For 16 crystals of two elements, we calculated the band gaps with HSEsol as implemented in VASP. All structures were first relaxed with PBEsol, a method other than the one used here. The mean atomic mass in the table is not a result of the calculations. It follows directly from the chemical formula.

```json
[
  {"crystal": "SiO2 (P4_2/mnm)", "band gap (eV)": 7.44, "mean atomic mass (u)": 20.0},
  {"crystal": "GeO2 (P4_2/mnm)", "band gap (eV)": 3.50, "mean atomic mass (u)": 34.9},
  {"crystal": "SiGe7 (P-43m)", "band gap (eV)": 0.80, "mean atomic mass (u)": 67.1},
  {"crystal": "CoS2 (Pa-3)", "band gap (eV)": 0.00, "mean atomic mass (u)": 41.0},
  {"crystal": "AlSb (zinc blende)", "band gap (eV)": 1.76, "mean atomic mass (u)": 74.4},
  {"crystal": "EuH2 (fluorite)", "band gap (eV)": 0.00, "mean atomic mass (u)": 51.3},
  {"crystal": "FeF2 (rutile)", "band gap (eV)": 3.52, "mean atomic mass (u)": 31.3},
  {"crystal": "SnO2 (P4_2/mnm)", "band gap (eV)": 2.67, "mean atomic mass (u)": 50.2},
  {"crystal": "SbO2 (Pna2_1)", "band gap (eV)": 3.08, "mean atomic mass (u)": 51.3},
  {"crystal": "InBr (Cmcm)", "band gap (eV)": 0.97, "mean atomic mass (u)": 97.4},
  {"crystal": "GeTe (zinc blende)", "band gap (eV)": 0.00, "mean atomic mass (u)": 100.1},
  {"crystal": "HfO2 (I4_1/amd)", "band gap (eV)": 6.00, "mean atomic mass (u)": 70.2},
  {"crystal": "SiO2 (Pbcn)", "band gap (eV)": 7.66, "mean atomic mass (u)": 20.0},
  {"crystal": "Ga2O3 (P-3m1)", "band gap (eV)": 4.03, "mean atomic mass (u)": 37.5},
  {"crystal": "Si2Ge (Cm)", "band gap (eV)": 1.04, "mean atomic mass (u)": 42.9},
  {"crystal": "CaCl2 (fluorite)", "band gap (eV)": 6.17, "mean atomic mass (u)": 37.0}
]
```

On the whole, the mean atomic mass and the band gap move in opposite directions, with a higher mean atomic mass mostly matching a smaller band gap. A departure from this pattern appears for HfO2 and CoS2. The mean atomic mass is higher for HfO2 (70.2 u) than for CoS2 (41.0 u), yet the band gap is larger for HfO2 (6.00 eV) than for CoS2 (0.00 eV).